The table below lists the maximum gap near the Fermi level, distance to the site's neighbours and substitution energy of 10 silicon-doped crystals, calculated with r2SCAN in VASP.

| crystal | crystal structure | defect | max. gap near the Fermi level (eV) | mean distance to neighbours (Å) | substitution energy (eV) |
|---|---|---|---|---|---|
| YScInN3 | I4mm | Si-doped, cell of 30 atoms | 0.3 | 2.60 | 4.433 |
| B4PN3 | Cm | Si-doped, cell of 32 atoms | 0.5 | 1.72 | 5.019 |
| Na3P | P6_3/mmc | Si-doped, cell of 24 atoms | 0.5 | 3.12 | 2.642 |
| GaIn3As2P2 | R3m | Si-doped, cell of 32 atoms | 0.6 | 2.48 | 1.707 |
| Al3Ga3Sb4As2 | Cm | Si-doped, cell of 24 atoms | 0.7 | 2.43 | 0.982 |
| Al2Ga4As3P3 | P3m1 | Si-doped, cell of 36 atoms | 1.2 | 2.41 | 2.089 |
| Al2GaIn2P5 | R3m | Si-doped, cell of 30 atoms | 1.4 | 2.42 | 2.086 |
| AlGa3P4 | P-4m2 | Si-doped, cell of 32 atoms | 1.5 | 2.39 | 2.028 |
| BPS4 | I-4 | Si-doped, cell of 30 atoms | 2.6 | 2.12 | 1.186 |
| Li2GeO3 | Cmc2_1 | Si-doped, cell of 36 atoms | 4.5 | 1.65 | -3.578 |

The substitution energy and the maximum gap near the Fermi level tend to move in opposite directions: where the substitution energy is higher, the maximum gap near the Fermi level is mostly smaller. The tendency does not hold for Si-doped AlGa3P4 and Si-doped Al3Ga3Sb4As2. Although the substitution energy of Si-doped AlGa3P4 is higher (2.028 eV, compared with 0.982 eV), its maximum gap near the Fermi level of 1.5 eV is larger than the 0.7 eV of Si-doped Al3Ga3Sb4As2. The defects are neutral, and their energies refer to atoms exchanged with the pure elements.